This table covers 8 crystals of space group Fm-3m. Their Fermi velocity, Poisson's ratio, shear modulus and bulk modulus were obtained from calculations with PBE in GPAW 26.7.0.

```json
[
  {"crystal": "Mn3Al", "mean Fermi velocity (×10⁵ m/s)": 1.5, "Poisson's ratio": 0.28, "shear modulus (GPa)": 89.8, "bulk modulus (GPa)": 175.0},
  {"crystal": "TaFe3", "mean Fermi velocity (×10⁵ m/s)": 3.2, "Poisson's ratio": 0.33, "shear modulus (GPa)": 83.1, "bulk modulus (GPa)": 210.9},
  {"crystal": "Nb3W", "mean Fermi velocity (×10⁵ m/s)": 5.7, "Poisson's ratio": 0.39, "shear modulus (GPa)": 48.5, "bulk modulus (GPa)": 199.5},
  {"crystal": "Fe3Sn", "mean Fermi velocity (×10⁵ m/s)": 3.3, "Poisson's ratio": 0.38, "shear modulus (GPa)": 39.1, "bulk modulus (GPa)": 144.1},
  {"crystal": "Ti3Ta", "mean Fermi velocity (×10⁵ m/s)": 2.7, "Poisson's ratio": 0.43, "shear modulus (GPa)": 18.8, "bulk modulus (GPa)": 124.1},
  {"crystal": "Li3Pb", "mean Fermi velocity (×10⁵ m/s)": 8.2, "Poisson's ratio": 0.24, "shear modulus (GPa)": 16.8, "bulk modulus (GPa)": 26.3},
  {"crystal": "Li3In", "mean Fermi velocity (×10⁵ m/s)": 8.4, "Poisson's ratio": 0.26, "shear modulus (GPa)": 14.7, "bulk modulus (GPa)": 25.7},
  {"crystal": "Li3Zn", "mean Fermi velocity (×10⁵ m/s)": 7.4, "Poisson's ratio": 0.34, "shear modulus (GPa)": 8.9, "bulk modulus (GPa)": 24.2}
]
```

Among the crystals listed, Li3In has the highest Fermi velocity, at 8.4 ×10⁵ m/s, and Mn3Al the lowest Fermi velocity, at 1.5 ×10⁵ m/s. On the whole, the shear modulus falls as the Fermi velocity rises, though the trend admits exceptions.

Nb3W has a higher Fermi velocity than Ti3Ta (5.7 ×10⁵ m/s against 2.7 ×10⁵ m/s), yet its shear modulus is higher, at 48.5 GPa against 18.8 GPa. The 3 crystals that contain lithium have a mean Fermi velocity of 8.0 ×10⁵ m/s. For the others, the mean is 3.3 ×10⁵ m/s.